A look at crystals that contain cadmium through their Debye temperature and shear modulus

Using UPET 0.3.1 and the PET-OMat-S method, we computed the Debye temperature and shear modulus for 11 crystals that contain cadmium, and the table gathers them in one place.

| crystal | elastic Debye temperature (K) | shear modulus (GPa) |
|---|---|---|
| Li2CdCo6Si3 (Cmmm) | 493 | 76.54 |
| Be4CdSe3S2 (I-4m2) | 397 | 40.93 |
| MgCdF4 (Cmmm) | 370 | 30.17 |
| Cd2SnS3 (P-3m1) | 260 | 26.34 |
| Cd6SeS5 (Cm) | 212 | 16.93 |
| MgZnCd2Te3S (P1) | 193 | 16.15 |
| MnCd3S4 (Amm2) | 221 | 16.01 |
| Cd4Te2SeS (R3m) | 174 | 14.47 |
| CdHgTeS (P2) | 150 | 13.14 |
| Cd4HgTe5 (Imm2) | 149 | 12.83 |
| MnCdAsCl (R3m) | 152 | 7.81 |

Of all the crystals in the table, Li2CdCo6Si3 has the highest shear modulus, at 76.54 GPa, and MnCdAsCl has the lowest, at 7.81 GPa. As a rule of thumb, the shear modulus follows the Debye temperature here. A crystal whose Debye temperature is higher mostly has a shear modulus that is higher. The tendency does not hold everywhere. Compared with Cd6SeS5, MnCd3S4 has a higher Debye temperature (221 K against 212 K) but a lower shear modulus (16.01 GPa against 16.93 GPa).